Crystals that contain zinc: volume per atom and elastic constant C33

For 8 crystals that contain zinc, the volume per atom and elastic constant C33 below were calculated with PET-MAD-S 1.6 in UPET. Calculations of this kind do not show whether all of these crystals can be made, and some exist only on paper.

```
crystal              volume per atom (Å³)  C33 (GPa)
ZnCd2Br4F2 (I4/mmm)                  29.8      104.2
ZnHgTeSe (R3m)                       28.9       88.4
ZnHg4Se5 (R3m)                       28.3       87.0
Zn3HgTe2Se2 (P3m1)                   27.2      100.7
ZnBeTeSe (P3m1)                      22.9      129.9
Zn3CdS4 (P3m1)                       20.9      134.1
Zn3BeSeS3 (R3m)                      19.0      154.0
TiTaZnPt (P4mm)                      15.9      224.1
```

The elastic constant C33 ranges from 87.0 GPa for ZnHg4Se5 to 224.1 GPa for TiTaZnPt. Crystals with a larger volume per atom mostly have a lower elastic constant C33. The tendency does not hold for ZnCd2Br4F2 against ZnHg4Se5. With a volume per atom of 29.8 Å³ against 28.3 Å³, ZnCd2Br4F2 still has an elastic constant C33 of 104.2 GPa, which is higher than the 87.0 GPa of ZnHg4Se5. For the 3 crystals that contain mercury, the mean elastic constant C33 is 92.0 GPa. For the rest it is 149.3 GPa.